**Calculated volume per atom and density of crystals of space group I4/mmm**

Calculations with PET-OMat-S in UPET 0.3.1 give the volume per atom and density listed below for 10 crystals of space group I4/mmm. The mean atomic masses are obtained from the formulas, not from the calculations.

\begin{tabular}{lrrr}
\hline
crystal & mean atomic mass (u) & volume per atom (Å³) & density (g/cm³) \\
\hline
Pt3W & 192 & 15.48 & 20.62 \\
W & 184 & 16.54 & 18.46 \\
CrNi3 & 57 & 10.95 & 8.65 \\
ZrIn8 & 112 & 25.56 & 7.29 \\
PrNi2Si2 & 63 & 15.95 & 6.55 \\
Al2Mo & 50 & 15.41 & 5.38 \\
Cs2HgPdI6 & 133 & 44.84 & 4.94 \\
Ca4As2O & 47 & 23.06 & 3.36 \\
K2Na4MnCl8 & 34 & 27.70 & 2.03 \\
Na & 23 & 36.93 & 1.03 \\
\hline
\end{tabular}

On the whole, a higher density goes together with a higher mean atomic mass in this table. An exception is found in CrNi3 and Cs2HgPdI6: although the density of CrNi3 is higher (8.65 g/cm³ against 4.94 g/cm³), its mean atomic mass is lower than that of Cs2HgPdI6 (57 u against 133 u). Density is the mean atomic mass divided by the volume per atom. The volume per atom is 44.84 Å³ for Cs2HgPdI6 and 10.95 Å³ for CrNi3, so the atoms of Cs2HgPdI6, though heavier, are spread over enough room to give it the lower density. The density ranges from 1.03 g/cm³ for Na to 20.62 g/cm³ for Pt3W.